Listed below are 7 crystals that contain antimony together with their density and formation energy. These values were obtained from SevenNet-0 calculations in SevenNet.

```
crystal     structure  density (g/cm³)  formation energy (eV/atom)
Sr3SbAs         Pm-3m              3.8                      −0.883
AlSb         wurtzite              4.1                      −0.185
Ca2SbPO6        Fm-3m              4.4                      −2.029
In5Sb3P2        I-4m2              5.1                      −0.115
GaInSbAs       Pmn2_1              5.4                      −0.187
BaSrDySbO6      F-43m              6.6                      −2.708
SnSb           P6/mmm              6.9                       0.076
```

Comparing density with formation energy across the table does not reveal a consistent trend. The highest formation energy in the table belongs to SnSb (0.076 eV/atom). The lowest belongs to BaSrDySbO6 (−2.708 eV/atom).